Below you will find 9 crystals of space group Pmm2, each with its degree of spin polarisation near the Fermi level, density of states near the Fermi level and maximum atomic spin moment. These numbers were calculated, not measured: the method is PBE, and the program is VASP.

| crystal | degree of spin polarisation (%) | DOS within 0.2 eV of the Fermi level (states/eV per atom) | max. spin moment of an atom (μB) |
|---|---|---|---|
| MnNi2Pt | 1.7 | 0.9 | 3.477 |
| MnAuIr2 | 2.0 | 1.0 | 3.478 |
| CoNiCuIr | 7.1 | 1.2 | 1.451 |
| CuAuPtRu | 9.5 | 1.1 | 0.505 |
| CoNiGe2 | 46.0 | 0.5 | 0.449 |
| Ba2NbFeO6 | 55.4 | 0.2 | 3.575 |
| CoNi3PdPt3 | 60.9 | 1.4 | 1.978 |
| Fe2Ni3Pd2Pt | 61.0 | 0.8 | 3.147 |
| Co2Ni2PdPt3 | 66.8 | 1.4 | 1.946 |

The degree of spin polarisation near the Fermi level runs from 1.7 % for MnNi2Pt up to 66.8 % for Co2Ni2PdPt3. Knowing the degree of spin polarisation near the Fermi level of a crystal here does not tell you much about its density of states near the Fermi level. The degree of spin polarisation near the Fermi level is almost equal for CoNi3PdPt3 (60.9 %) and Fe2Ni3Pd2Pt (61.0 %). Their density of states near the Fermi level, however, differs clearly, with 1.4 states/eV per atom for CoNi3PdPt3 and 0.8 states/eV per atom for Fe2Ni3Pd2Pt. The crystals that contain palladium, 3 in all, have a mean degree of spin polarisation near the Fermi level of 62.9 %, while the other crystals have a mean of 20.3 %.